This section treats 18 crystals that contain nickel. The table gives their density of states near the Fermi level, longitudinal speed of sound and bulk modulus, each computed with PBEsol in the unnamed code.

```
crystal,structure,DOS within 0.2 eV of the Fermi level (states/eV per atom),longitudinal speed of sound (km/s),bulk modulus (GPa)
NiB,Cmcm,0.28,7.758,284
TiAlNiRu,P4mm,0.36,6.663,200
TaAl3Ni2,P4/mmm,0.39,6.027,172
NiCuPdSn,Pmmm,0.43,4.905,169
Al3NiIrRu,P3m1,0.45,5.944,212
CoNi2Mo2Si4,P3m1,0.46,6.590,192
MnZnNiRh,Pmmm,0.47,5.508,189
NiPdSn2,P-3m1,0.48,4.470,126
Sr2NiCuSb2,P-6m2,0.55,4.114,59
V2CoNi2Si4,P3m1,0.59,7.012,179
ZrInNi2,P6_3/mmc,0.66,5.193,153
CoNiSn2,P4/mmm,0.68,4.147,137
La2Ni2Sn,P4/mbm,0.74,3.903,79
CoNiMo2,Pmmm,0.77,6.568,273
NiMo3,Pm-3n,1.05,6.452,271
ZnNiRu2,P4/mmm,1.29,5.442,243
V3Ni,Pm-3n,1.48,7.053,218
NiRh2,Immm,1.70,6.208,274
```

- Crystals with a higher bulk modulus mostly have a higher longitudinal speed of sound as well.
- Compare ZnNiRu2 with V2CoNi2Si4. The bulk modulus of ZnNiRu2 is higher (243 GPa against 179 GPa), while its longitudinal speed of sound is lower (5.442 km/s against 7.012 km/s).
- The 4 crystals that contain tin have a mean bulk modulus of 128 GPa, the others one of 208 GPa.